### The band gaps of some crystals with the zinc-blende structure

For 12 crystals with the zinc-blende structure, we worked out the band gaps. The method was G0W0@LDA, and the program was ABINIT. The table shows the values. The relaxation of the structures was done beforehand, with PBE. The mean atomic mass follows from the formula alone. It is not a result of the calculations.

```json
[
  {"crystal": "ZnO", "mean atomic mass (u)": 40.7, "band gap (eV)": 1.99},
  {"crystal": "AlN", "mean atomic mass (u)": 20.5, "band gap (eV)": 4.85},
  {"crystal": "BaS", "mean atomic mass (u)": 84.7, "band gap (eV)": 4.03},
  {"crystal": "ZnTe", "mean atomic mass (u)": 96.5, "band gap (eV)": 1.74},
  {"crystal": "CdSe", "mean atomic mass (u)": 95.7, "band gap (eV)": 1.02},
  {"crystal": "MgTe", "mean atomic mass (u)": 76.0, "band gap (eV)": 3.38},
  {"crystal": "BN", "mean atomic mass (u)": 12.4, "band gap (eV)": 6.30},
  {"crystal": "ZnS", "mean atomic mass (u)": 48.7, "band gap (eV)": 3.19},
  {"crystal": "GaN", "mean atomic mass (u)": 41.9, "band gap (eV)": 2.73},
  {"crystal": "PbTe", "mean atomic mass (u)": 167.4, "band gap (eV)": 1.16},
  {"crystal": "LiCl", "mean atomic mass (u)": 21.2, "band gap (eV)": 8.82},
  {"crystal": "SiGe", "mean atomic mass (u)": 50.4, "band gap (eV)": 1.03}
]
```

LiCl has the largest band gap in the table, at 8.82 eV. CdSe has the smallest band gap, at 1.02 eV. Crystals with a larger band gap mostly have a lower mean atomic mass. This is a trend, not a strict rule. BaS does not fit the trend when compared with ZnO. It has the larger band gap of the two (4.03 eV and 1.99 eV). However, its mean atomic mass is higher (84.7 u and 40.7 u). We can follow one element down its group: BN 6.30 eV, AlN 4.85 eV, GaN 2.73 eV. The band gap drops from each crystal to the next.